Crystals of space group P2/m: Debye temperature and maximum zone-centre phonon frequency without LO shift

This table covers 12 crystals of space group P2/m. It shows the Debye temperature and maximum zone-centre phonon frequency without LO shift of each. The values were computed with PBEsol, using GPAW.

| crystal | elastic Debye temperature (K) | max. phonon at Γ, no LO shift (cm⁻¹) |
|---|---|---|
| Y2ScAlN4 | 688.2 | 638.61 |
| YAl2InN4 | 683.2 | 643.59 |
| Mg4ZnCdO6 | 631.4 | 606.22 |
| ScAlIn2N4 | 627.4 | 636.64 |
| Hf2SiGeO8 | 606.1 | 861.91 |
| YScIn2N4 | 539.5 | 594.00 |
| Hf2GeSnO8 | 526.7 | 789.78 |
| LuScIn2N4 | 503.3 | 595.15 |
| LuScF6 | 405.5 | 513.38 |
| LuYF6 | 388.5 | 461.73 |
| AlNiCu2 | 383.9 | 336.32 |
| LaLuF6 | 326.4 | 448.39 |

Crystals with a higher maximum zone-centre phonon frequency without LO shift mostly have a higher Debye temperature as well. This is a tendency, not a strict rule. Compare Hf2GeSnO8 with Mg4ZnCdO6. The maximum zone-centre phonon frequency without LO shift is higher for Hf2GeSnO8, at 789.78 cm⁻¹ against 606.22 cm⁻¹. The Debye temperature of Hf2GeSnO8, 526.7 K, is nevertheless lower than that of Mg4ZnCdO6, 631.4 K. The maximum zone-centre phonon frequency without LO shift ranges from 336.32 cm⁻¹ to 861.91 cm⁻¹. The low end is AlNiCu2. The high end is Hf2SiGeO8.